For 14 crystals of four elements I calculated the formation energy and longitudinal speed of sound with PBE, using the unnamed code. The results are in the table. I did not calculate the mean atomic mass. It is fixed by the formula of each crystal.

| crystal | structure | formation energy (eV/atom) | longitudinal speed of sound (km/s) | mean atomic mass (u) |
|---|---|---|---|---|
| Mg3ZnSn2O8 | R-3m | -2.016 | 6.6 | 36 |
| Mg2Zn3CdO6 | P31m | -1.748 | 5.9 | 38 |
| Sr2SiN2Cl2 | C2/m | -1.382 | 4.3 | 43 |
| Mg2HfSnO6 | R3 | -2.588 | 6.6 | 44 |
| Lu2Si3N4O3 | P-42_1m | -2.002 | 6.6 | 45 |
| Cu3AgSO | R3m | -0.237 | 3.4 | 58 |
| YCd4SbO4 | P4/mmm | -1.202 | 4.1 | 72 |
| Ga4SbAs2P | P-42m | -0.285 | 4.7 | 73 |
| Al2In4As5P | P1 | -0.324 | 4.5 | 77 |
| Ge3SnTe2Se2 | Pm | -0.196 | 3.2 | 94 |
| TaNbCoRu5 | Immm | -0.153 | 6.0 | 105 |
| MgZn2HgTe4 | P-4m2 | -0.478 | 3.3 | 108 |
| ZnHg2TeS2 | Imm2 | -0.305 | 3.3 | 110 |
| NiPtRh2Pb8 | P422 | -0.035 | 2.9 | 176 |

As a rule in this table, a higher mean atomic mass goes together with a lower longitudinal speed of sound. An exception is TaNbCoRu5: its mean atomic mass is higher than that of Cu3AgSO (105 u against 58 u), yet its longitudinal speed of sound is higher (6.0 km/s against 3.4 km/s). Mean longitudinal speed of sound: 3.3 km/s for the 3 crystals that contain tellurium, 5.1 km/s for the others.